Crystals of space group R-3c, with formation energy, density and volume per atom

We calculated the formation energy, density and volume per atom of 10 crystals of space group R-3c with PBEsol, using VASP. The table collects the results. Mean atomic mass is given for reference. It is determined by the formula, not computed.

```
crystal    formation energy (eV/atom)  density (g/cm³)  mean atomic mass (u)  volume per atom (Å³)
V2O3                          -2.3905              5.3                  30.0                  9.40
CdCO3                         -1.4196              5.0                  34.5                 11.49
KBe2BO3F2                     -2.8832              2.4                  17.1                 11.85
In2O3                         -1.6615              7.2                  55.5                 12.79
Al5Co                         -0.0814              3.7                  32.3                 14.31
KBiO3                         -1.1839              6.7                  59.2                 14.73
Al5Mo                         -0.2363              4.2                  38.5                 15.20
ScBS3                         -1.0894              2.7                  30.4                 18.73
LuWAs3                        -0.1908              9.4                 116.7                 20.71
LuBSe3                        -0.8019              5.9                  84.5                 23.67
```

The volume per atom ranges from 9.40 Å³ for V2O3 up to 23.67 Å³ for LuBSe3. Crystals with a larger volume per atom mostly have a higher formation energy too. Al5Co and ScBS3 are one counterexample. The volume per atom of ScBS3 (18.73 Å³) is larger than that of Al5Co (14.31 Å³), but the formation energy of ScBS3 (-1.0894 eV/atom) is lower than that of Al5Co (-0.0814 eV/atom). Of the crystals here, 5 contain oxygen. The volume per atom averages 12.05 Å³ among them and 18.52 Å³ among the rest.